Computed densities of states near the Fermi level for crystals of space group Cm that contain nitrogen

We calculated the densities of states near the Fermi level of 14 crystals of space group Cm that contain nitrogen. The method was PBE. The calculations ran in Quantum ESPRESSO 7.5. The mean atomic mass comes from the formula alone. No calculation was needed for it.

| crystal | DOS within 0.2 eV of the Fermi level (states/eV per atom) | mean atomic mass (u) |
|---|---|---|
| B2AsN | 0.21 | 27.64 |
| Al2Ga2PN3 | 0.03 | 33.30 |
| B2SbN | 0.27 | 39.35 |
| Nb2V2CN3 | 0.47 | 42.72 |
| Nb2VN3 | 0.15 | 46.46 |
| AlGa3As2N2 | 0.15 | 51.75 |
| Ga5AsP3N | 0.01 | 53.05 |
| ZrNb2MoN4 | 0.32 | 53.63 |
| GaIn2SbN4 | 0.10 | 59.64 |
| Zr3HfC2N2 | 0.26 | 63.02 |
| ZrHf2TiN4 | 0.38 | 69.01 |
| GaInSbN | 0.34 | 80.08 |
| AlGa4Sb4N | 0.09 | 80.69 |
| Hf3NbC2N2 | 0.31 | 85.05 |

No crystal in the table has a density of states near the Fermi level above that of Nb2V2CN3, which is 0.47 states/eV per atom. No crystal has one below that of Ga5AsP3N, which is 0.01 states/eV per atom. Sort the crystals by mean atomic mass. The density of states near the Fermi level then follows no clear trend. Split the table into two groups. The 6 crystals that contain gallium have a mean density of states near the Fermi level of 0.12 states/eV per atom. The rest have a mean of 0.30 states/eV per atom.